Table of ionisation energy, electron affinity and minimum direct gap for a set of films that contain selenium

The following table gives calculated values for 8 films that contain selenium. The ionisation energy, electron affinity and minimum direct gap were computed with PBE, and all runs were performed with SIESTA. The structures used here were relaxed beforehand with PBEsol.

\begin{tabular}{lrrrrr}
\hline
crystal & crystal structure & film & ionisation energy (eV) & electron affinity (eV) & minimum direct gap (eV) \\
\hline
SnPb4Se5(100) & I4/mmm & 8.6 Å & 4.3 & 3.51 & 0.88 \\
Pb2SeS(11-20) & R-3m & 8.5 Å & 4.5 & 3.29 & 1.26 \\
Pb5Te4Se(11-20) & R-3m & 4.5 Å & 4.6 & 3.36 & 1.27 \\
Zn3W3Se4O8(001) & – & 7 Å, Se at the surface & 4.8 & 4.52 & 0.66 \\
ZnSe2(110) & Pa-3 & 6.6 Å & 5.0 & 4.17 & 0.88 \\
InCuSe2(110) & I-42d & 8.2 Å & 5.1 & 4.24 & 0.82 \\
Cd5Te4Se(010) & R3m & 6.8 Å & 5.2 & 3.47 & 1.72 \\
Be3HgSe2S2(11-20) & R3m & 3.6 Å & 6.3 & 3.33 & 2.95 \\
\hline
\end{tabular}

Of the crystals in the table, Be3HgSe2S2(11-20) has the largest minimum direct gap, at 2.95 eV, and Zn3W3Se4O8(001) the smallest, at 0.66 eV. The table shows a tendency for the electron affinity to decrease as the minimum direct gap increases, though not without exceptions. One departure from the trend concerns Cd5Te4Se(010) and Pb2SeS(11-20). With a minimum direct gap of 1.72 eV, Cd5Te4Se(010) lies above Pb2SeS(11-20) at 1.26 eV, but its electron affinity, 3.47 eV, is larger than that of Pb2SeS(11-20), 3.29 eV.